Here we collect calculated values of the mean nearest-neighbour distance and surface energy for 12 films that contain hafnium. Every value comes from PBEsol calculations run in VASP 6.6.1.

```
crystal          crystal structure    film  mean nearest-neighbour distance (Å)  surface energy (J/m²)
SrHfSb2(11-20)                R-3m   8.4 Å                                 2.91                  0.829
Sr2HfSnO6(100)                I4/m   5.7 Å                                 2.08                  1.137
HfSnO4(010)                   Cmmm  13.6 Å                                 2.02                  1.238
HfNiGe2(100)                Pmn2_1   3.9 Å                                 2.40                  1.351
HfTi2CN2(010)                 Immm   8.8 Å                                 2.10                  1.553
Zr2Hf3N5(010)                 Immm   6.8 Å                                 2.19                  1.665
ZrHfCN(110)                 P4/mmm   6.9 Å                                 2.23                  1.718
HfC(001)                 rock salt  13.8 Å                                 2.26                  1.956
Hf4CN(010)                    Cmmm  11.3 Å                                 2.21                  2.360
Zr2HfTi3N6(100)               C2/m   4.7 Å                                 2.05                  2.895
HfTiC(11-20)                   R3m   7.9 Å                                 2.10                  3.016
Hf2TiN3(001)                  Immm   9.4 Å                                 2.13                  3.118
```

Across the table, the mean nearest-neighbour distance does not follow the surface energy in any clear way. Of the crystals listed, Hf2TiN3(001) has the highest surface energy (3.118 J/m²) and SrHfSb2(11-20) the lowest (0.829 J/m²). Of the crystals in the table, 4 contain titanium. Their surface energy averages 2.646 J/m², against 1.532 J/m² for the others.